**The electronic permittivity and elastic constant C44 of crystals of four elements**

The following table contains the electronic permittivity and elastic constant C44 of 19 crystals of four elements. None of the values are measured. They were obtained from calculations with PBEsol in the unnamed plane-wave code.

| crystal | structure | electronic relative permittivity | C44 (GPa) |
|---|---|---|---|
| KMgScN2 | P-4m2 | 4.705 | 4.0 |
| AlGaAg2O4 | R-3m | 6.180 | 18.2 |
| SrGa2Ge2O8 | P-3 | 3.060 | 24.8 |
| LiGaSnS4 | I-4 | 5.632 | 26.5 |
| TiSnPb2O6 | Fm-3m | 7.190 | 28.6 |
| Li2CuPS4 | I-4 | 5.874 | 30.4 |
| LiAgB2Se4 | I-4 | 7.830 | 35.4 |
| Be4CdSe2S3 | R3m | 5.982 | 35.5 |
| Al5GaAs3P3 | P3m1 | 9.349 | 38.0 |
| Al4GaAsP4 | R3m | 8.998 | 40.0 |
| MgCdGe2P4 | I-4 | 11.123 | 45.9 |
| Cd2SiGeP4 | I-4 | 11.909 | 51.7 |
| Sr2ZrPdO6 | Fm-3m | 6.272 | 68.6 |
| TaNbAg2O6 | R-3 | 7.675 | 72.0 |
| HfTiZn2O6 | R3 | 5.598 | 74.8 |
| Y2ScInN4 | R3m | 9.947 | 95.4 |
| Ca2TaAlO6 | Fm-3m | 4.417 | 103.5 |
| Sc2AlIn2N5 | R-3m | 8.898 | 106.8 |
| Ba2TiSiO6 | Fm-3m | 5.597 | 162.8 |

In this table, the electronic permittivity and the elastic constant C44 show no clear relation to each other. Of all the entries, KMgScN2 shows the lowest elastic constant C44 and Ba2TiSiO6 the highest, with values of 4.0 GPa and 162.8 GPa respectively.